Films that contain oxygen: ionisation energy, electron affinity, minimum direct gap and surface energy

Listed below are 11 films that contain oxygen. For each, the ionisation energy, electron affinity, minimum direct gap and surface energy were calculated with PBE, using VASP 6.6.1.

\begin{tabular}{lrrrrrr}
\hline
crystal & crystal structure & film & ionisation energy (eV) & electron affinity (eV) & minimum direct gap (eV) & surface energy (J/m²) \\
\hline
SiO2(001) & P4\_32\_12 & 5.3 Å & 7.95 & 4.6 & 3.36 & 1.91 \\
NaYO2(11-20) & R-3m & 5.1 Å & 3.84 & 2.0 & 1.87 & 1.52 \\
MgO(110) & zinc blende & 11.4 Å & 5.49 & 2.7 & 3.03 & 1.32 \\
GaInO3(001) & C2/m & 17.9 Å & 6.44 & 6.0 & 0.50 & 1.28 \\
Rh2O3(0001) & R-3c & 18.7 Å & 4.96 & 4.5 & 0.46 & 1.19 \\
NbNO(110) & I4\_1md & 5.6 Å & 6.38 & 4.5 & 1.90 & 1.10 \\
InHO2(100) & Pmn2\_1 & 13.3 Å & 6.43 & 4.9 & 1.55 & 1.09 \\
ScZnInO4(11-20) & R3m & 6.9 Å & 5.47 & 3.7 & 1.72 & 0.97 \\
LaAgO2(11-20) & P6\_3/mmc & 9.6 Å & 4.09 & 1.8 & 2.33 & 0.65 \\
MgCdO2(110) & P4/mmm & 6.9 Å & 4.31 & 3.9 & 1.79 & 0.48 \\
TiO2(001) & C2/m & 12.7 Å & 6.91 & 4.4 & 2.79 & 0.39 \\
\hline
\end{tabular}

In most cases, the crystal with the higher ionisation energy also has the larger electron affinity. Some pairs break this pattern. Against the trend, the electron affinity of SiO2(001) is smaller than that of GaInO3(001), at 4.6 eV against 6.0 eV. This holds although the ionisation energy of SiO2(001) is higher, at 7.95 eV against 6.44 eV. The highest ionisation energy in the table belongs to SiO2(001), at 7.95 eV. The lowest belongs to NaYO2(11-20), at 3.84 eV.